Calculations with r2SCAN+D3(BJ) in the unnamed code supplied the formation energy, density, volume per atom and minimum direct gap for the 20 crystals that contain indium listed here.

| crystal | structure | formation energy (eV/atom) | density (g/cm³) | volume per atom (Å³) | minimum direct gap (eV) |
|---|---|---|---|---|---|
| YIn3O6 | R3 | -2.360 | 6.714 | 13.093 | 2.749 |
| ZnAlInO4 | R3m | -2.319 | 5.803 | 11.084 | 2.450 |
| Sc4InN5 | C2/m | -1.801 | 5.267 | 11.497 | 1.662 |
| ScInSe3 | P3m1 | -1.144 | 4.756 | 27.699 | 1.553 |
| InS | C2/m | -0.761 | 5.166 | 23.608 | 2.002 |
| In4Se3S3 | P2/m | -0.728 | 5.416 | 24.295 | 0.759 |
| Al3GaIn4Se12 | R3 | -0.720 | 5.682 | 22.761 | 0.582 |
| In2SeS | R3m | -0.708 | 5.064 | 27.926 | 1.015 |
| In8Se5S3 | P3m1 | -0.696 | 5.144 | 28.436 | 0.961 |
| In4TeSeS2 | P3m1 | -0.627 | 5.154 | 29.397 | 0.616 |
| In3TeSeS | Cm | -0.604 | 5.168 | 31.225 | 0.915 |
| InSbSe3 | R3m | -0.479 | 5.989 | 26.255 | 0.768 |
| YIn4N5 | C2/m | -0.419 | 7.963 | 12.892 | 1.040 |
| GaIn2AsP2 | Cc | -0.396 | 4.977 | 24.257 | 1.059 |
| In5AsP4 | Imm2 | -0.363 | 4.951 | 25.924 | 0.868 |
| In2AsP | P-4m2 | -0.360 | 5.215 | 26.712 | 0.603 |
| InSbTe2Se | R3m | -0.331 | 6.290 | 30.137 | 0.461 |
| In6SbAs2P3 | P31m | -0.309 | 5.265 | 27.689 | 0.338 |
| InB3N4 | Imm2 | -0.167 | 3.698 | 11.409 | 0.748 |
| GaIn4N5 | R-3m | -0.008 | 8.402 | 11.838 | 0.817 |

Crystals with a higher formation energy tend, on the whole, to have a smaller minimum direct gap. One departure from the rule concerns GaIn2AsP2 and In4Se3S3. Although GaIn2AsP2 has the higher formation energy (-0.396 eV/atom, compared with -0.728 eV/atom), its minimum direct gap of 1.059 eV is larger than the 0.759 eV of In4Se3S3. Of all the entries, YIn3O6 shows the largest minimum direct gap and In6SbAs2P3 the smallest: 2.749 eV against 0.338 eV.